### Band gaps of crystals of three elements

We calculated the band gaps of 9 crystals of three elements with PBE+D4, using VASP, and list them in the table. The geometries were taken from an earlier relaxation with PBEsol, a method different from the one used here. Only the mean atomic mass is not a calculated result. It is obtained from the formula.

```
crystal,structure,band gap (eV),mean atomic mass (u)
BaAl2Te4,I422,1.4,100
GaAlAs2,P3m1,0.7,62
LuAlO3,P6_3/mmc,3.8,50
Mg2ZnSi2,P2/c,0.0,34
Cs3Bi2Br9,P-3m1,2.5,110
SrCd2Ag,P4/mmm,0.0,105
Ga3Sb2As,I-4m2,0.0,88
GaInSb2,R-3m,0.0,107
MgCd3S4,Cmmm,0.2,61
```

Knowing the mean atomic mass of one of these crystals tells us little about its band gap. The 3 crystals that contain aluminium have a mean band gap of 2.0 eV, against 0.5 eV for the others.